**Data on formation energies for crystals of three elements**

The table below holds the formation energies of 11 crystals of three elements, obtained from PBEsol calculations performed in Quantum ESPRESSO 7.5. Mean atomic masses follow from the composition and are not outputs of the calculations.

| crystal | structure | mean atomic mass (u) | formation energy (eV/atom) |
|---|---|---|---|
| In4As3P | Pmm2 | 89.4 | -0.1948 |
| TaWSi4 | C2/m | 79.5 | -0.4826 |
| Ta3Nb2C5 | Immm | 78.9 | -0.6654 |
| NbRuSi | half-Heusler | 74.0 | -0.3301 |
| Cu3AuO2 | R-3m | 69.9 | -0.2688 |
| Na4I3Br | Pm-3m | 69.1 | -1.4707 |
| Si2Sb2O | Cmc2_1 | 63.1 | -0.4800 |
| YAl3Ni | Pnma | 45.7 | -0.6113 |
| Na2CdCl4 | Pbam | 42.9 | -1.5468 |
| ScInO3 | I4/mcm | 41.6 | -2.0473 |
| SiCO4 | C222_1 | 17.3 | -1.8937 |

The highest formation energy belongs to In4As3P (-0.1948 eV/atom), the lowest to ScInO3 (-2.0473 eV/atom). A higher formation energy mostly goes with a higher mean atomic mass. Compared with TaWSi4, Cu3AuO2 has a higher formation energy, -0.2688 eV/atom against -0.4826 eV/atom, and nevertheless a lower mean atomic mass, 69.9 u against 79.5 u.